Basal-plane product of resistivity and mean free path and formation energy of crystals that contain copper

Here we turn to 7 crystals that contain copper, whose basal-plane product of resistivity and mean free path and formation energy were calculated with PBEsol. All calculations were made in VASP 6.6.1, and the table below sets out the results.

\begin{tabular}{lrr}
\hline
crystal & basal-plane product of resistivity and mean free path (×10⁻¹⁶ Ω m²) & formation energy (eV/atom) \\
\hline
Cu2Ru (CdI2 type) & 5.33 & 0.21 \\
CoCu2 (I4/mmm) & 6.72 & 0.13 \\
Cu3Si (I4/mmm) & 8.69 & -0.10 \\
AlCoCu (I4mm) & 12.31 & -0.22 \\
Y3Zn2Cu (P4/mmm) & 12.49 & -0.31 \\
Al2NiCu (P4/mmm) & 10.01 & -0.47 \\
Al3CuPtRh (P4mm) & 10.93 & -0.76 \\
\hline
\end{tabular}

The formation energy spans a range from -0.76 eV/atom for Al3CuPtRh up to 0.21 eV/atom for Cu2Ru. As a broad tendency, the crystals with the higher formation energy are those with the smaller basal-plane product of resistivity and mean free path, but the tendency admits exceptions. Compare AlCoCu with Al2NiCu. The formation energy is -0.22 eV/atom for AlCoCu and -0.47 eV/atom for Al2NiCu, so that of AlCoCu is higher. Even so, the basal-plane product of resistivity and mean free path of AlCoCu, 12.31 ×10⁻¹⁶ Ω m², is larger than that of Al2NiCu, 10.01 ×10⁻¹⁶ Ω m². The 3 crystals that contain aluminium have a mean formation energy of -0.48 eV/atom, the others one of -0.02 eV/atom.